This table holds calculated defect formation energy, gap between filled and empty levels and maximum shift of a host atom for 9 point defects in crystals that contain scandium. The calculations used r2SCAN and were run in the unnamed code.

```
crystal     crystal structure                                             defect  defect formation energy (eV)  gap between filled and empty levels (eV)  max. shift of a host atom (Å)
Sc3In2N5                 Immm  In-on-Sc antisite (site 2 of 2), cell of 30 atoms                           4.8                                     1.766                          0.071
ScPdSb           half-Heusler                  Cu interstitial, cell of 25 atoms                           1.5                                     0.000                          0.041
SrSc2O4                  Cmcm         O vacancy (next to 4 Sc), cell of 41 atoms                           7.0                                     0.609                          0.064
ScAlGaInO6                 R3                Al-on-Sc antisite, cell of 40 atoms                           1.8                                     3.775                          0.180
Sc2Au2GeSn              P-4m2                  Sn interstitial, cell of 25 atoms                           2.6                                     0.000                          2.614
Y2Sc2InN5                C2/m                   H interstitial, cell of 31 atoms                           1.0                                     0.000                          0.265
ScZn3AlO6                 R3m          O vacancy (site 6 of 6), cell of 32 atoms                           5.9                                     1.366                          0.414
Sc2AlGaO6                  R3         Sc vacancy (site 1 of 2), cell of 39 atoms                          13.4                                     0.322                          0.267
Sc2AlIn2N5                R3m  Al-on-Sc antisite (site 2 of 2), cell of 40 atoms                           2.2                                     1.993                          0.080
```

In this table the maximum shift of a host atom and the defect formation energy show no clear relation. The Sc vacancy in Sc2AlGaO6 has the highest defect formation energy in the table, at 13.4 eV. The H interstitial in Y2Sc2InN5 has the lowest, at 1.0 eV.

The defects are neutral. Their energies are for atoms exchanged with the pure elements.